The following table summarizes calculated ionisation energy, minimum direct gap and electron affinity for 6 films that contain aluminium. The calculations employed SCAN as implemented in VASP. Structural relaxation preceded the present calculations and was carried out with PBEsol.

<table>
<tr><th>crystal</th><th>crystal structure</th><th>film</th><th>ionisation energy (eV)</th><th>minimum direct gap (eV)</th><th>electron affinity (eV)</th></tr>
<tr><td>Sc3AlN4(010)</td><td>P2_1/m</td><td>6.2 Å</td><td>3.77</td><td>1.78</td><td>2.271</td></tr>
<tr><td>AlGa2In2As5(010)</td><td>Cm</td><td>4.1 Å</td><td>5.45</td><td>1.79</td><td>3.659</td></tr>
<tr><td>AlAs(10-10)</td><td>wurtzite</td><td>6.9 Å</td><td>5.64</td><td>2.06</td><td>3.807</td></tr>
<tr><td>Al6SbAs5(10-10)</td><td>P31m</td><td>12.2 Å</td><td>5.48</td><td>1.71</td><td>3.845</td></tr>
<tr><td>Al2SbAs(11-20)</td><td>R3m</td><td>10.5 Å</td><td>5.18</td><td>1.17</td><td>4.518</td></tr>
<tr><td>Al3GaO6(0001)</td><td>–</td><td>9 Å, Ga at the surface</td><td>6.67</td><td>4.51</td><td>2.158</td></tr>
</table>

In general, the electron affinity is smaller where the minimum direct gap is larger, although the relation is not strict. A counterexample is given by AlAs(10-10) and Sc3AlN4(010). With a minimum direct gap of 2.06 eV, AlAs(10-10) exceeds Sc3AlN4(010) (1.78 eV) in this respect, but its electron affinity, 3.807 eV, is larger than the 2.271 eV found for Sc3AlN4(010). The largest electron affinity in the table, 4.518 eV, belongs to Al2SbAs(11-20), and the smallest, 2.158 eV, to Al3GaO6(0001).